# Sheets that contain selenium: ionisation energy, electron affinity and band gap

The table lists the ionisation energy, electron affinity and band gap of 6 sheets that contain selenium. All values were calculated with PW91 in GPAW. The atomic positions and cells were relaxed with rev-vdW-DF2 before this step.

```
crystal           form  ionisation energy (eV)  electron affinity (eV)  band gap (eV)
MoSe2         4 layers                   5.080                   4.129          0.950
GeSe          4 layers                   4.618                   3.665          0.953
WMoTe3Se      2 layers                   4.515                   3.592          0.923
Ge2SeS        2 layers                   4.695                   3.519          1.176
PbSe          2 layers                   4.471                   3.410          1.060
WSe2      single layer                   5.038                   3.401          1.637
```

Of all entries, WSe2 has the largest band gap: 1.637 eV. At the other end is WMoTe3Se, with 0.923 eV. As a rule, the band gap is smaller where the electron affinity is larger. The rule is not strict. Compare MoSe2 and WMoTe3Se. The electron affinity of MoSe2 is larger: 4.129 eV against 3.592 eV. But its band gap is larger: 0.950 eV against 0.923 eV. A close electron affinity does not imply a close band gap. For PbSe the values are 3.410 eV and 1.060 eV. For WSe2 they are 3.401 eV and 1.637 eV.